We tabulate the volume per atom, minimum optical phonon frequency and density for 12 crystals of four elements. Every entry was calculated. The method is SevenNet-0, and the program is SevenNet.

| crystal | volume per atom (Å³) | min. optical phonon at Γ (cm⁻¹) | density (g/cm³) |
|---|---|---|---|
| YHfCoNi (Pmc2_1) | 17.91 | 71.7 | 8.9 |
| ScAlB2N4 (P3m1) | 9.00 | 62.3 | 3.5 |
| LuAg2RuO4 (C2/m) | 14.46 | 60.6 | 8.0 |
| Hf3CoNiSi3 (Amm2) | 15.28 | 51.0 | 10.0 |
| Ga2SiGeO7 (Cm) | 11.51 | 25.0 | 4.6 |
| YAl4BN6 (P3m1) | 10.95 | 24.2 | 3.7 |
| Hf2TiNbN4 (Cmmm) | 11.13 | −80.5 | 10.3 |
| Th2SbPTe2 (P-4m2) | 28.03 | −95.6 | 8.6 |
| MgZr2PbO6 (R3m) | 15.08 | −166.0 | 5.6 |
| LuScAl2O6 (R32) | 9.89 | −197.8 | 6.2 |
| HfGeSO2 (P4/mmm) | 16.74 | −204.2 | 6.3 |
| ZrTiGe2O6 (Fm-3m) | 12.88 | −295.6 | 4.9 |

In this table, the density and the minimum optical phonon frequency show no clear relation. The mean minimum optical phonon frequency is −129.7 cm⁻¹ for the 6 crystals that contain oxygen. It is 5.5 cm⁻¹ for the others. In the phonon table, imaginary frequencies appear with a minus sign. Where one appears, the structure is not stable in this form.